This table holds the minimum optical phonon frequency and mean nearest-neighbour distance that I calculated for 9 crystals of space group P6/mmm. The calculations were done with PBEsol in VASP.

\begin{tabular}{lrr}
\hline
crystal & min. optical phonon at Γ (cm⁻¹) & mean nearest-neighbour distance (Å) \\
\hline
Ag & -53.6 & 2.70 \\
NaHg2 & 28.0 & 3.00 \\
LaH2F & 46.4 & 2.35 \\
LaHg2 & 46.6 & 3.06 \\
YSi2 & 136.7 & 2.58 \\
ScCo3B2 & 163.0 & 2.15 \\
HfBe2 & 369.6 & 2.34 \\
TaB2 & 413.0 & 2.00 \\
ZrB2 & 461.3 & 2.06 \\
\hline
\end{tabular}

On the whole, a higher minimum optical phonon frequency goes with a smaller mean nearest-neighbour distance in this table. This does not hold for LaHg2 and Ag. Although LaHg2 has the higher minimum optical phonon frequency (46.6 cm⁻¹ against -53.6 cm⁻¹), its mean nearest-neighbour distance of 3.06 Å is larger than that of Ag, 2.70 Å.

I obtain almost equal minimum optical phonon frequencies for LaH2F and LaHg2, 46.4 cm⁻¹ and 46.6 cm⁻¹, yet a mean nearest-neighbour distance of 2.35 Å for LaH2F and 3.06 Å for LaHg2. The largest value of mean nearest-neighbour distance in this set, 3.06 Å, is that of LaHg2. The smallest, 2.00 Å, is that of TaB2. The table gives phonon frequencies. I have written imaginary ones as negative values, and each of them indicates that the structure is not stable in this arrangement.